## A table of computed minimum direct gap, density and lattice parameter a for crystals with the wurtzite structure

This table gives computed minimum direct gap, density and lattice parameter a for 8 crystals with the wurtzite structure. The calculations used RPBE as implemented in GPAW. The mean atomic mass follows from the composition. It is not an output of the calculations.

```
crystal  mean atomic mass (u)  minimum direct gap (eV)  density (g/cm³)  a (Å)
SiC                        20                    3.939              3.1  3.114
BeTe                       68                    2.722              4.9  4.028
SiGe                       50                    0.382              3.7  3.981
GaN                        42                    1.492              5.6  3.279
MgTe                       76                    2.438              3.6  4.654
CdTe                      120                    0.654              5.3  4.730
AlP                        29                    2.366              2.3  3.917
ZnSe                       72                    1.219              4.9  4.097
```

The lattice parameter a spans from 3.114 Å for SiC to 4.730 Å for CdTe. Crystals with a higher mean atomic mass tend to have a larger lattice parameter a. The trend is not strict. The trend does not hold for GaN and AlP. GaN has a mean atomic mass of 42 u, which is higher than the 29 u of AlP. Its lattice parameter a of 3.279 Å is still smaller than the 3.917 Å of AlP.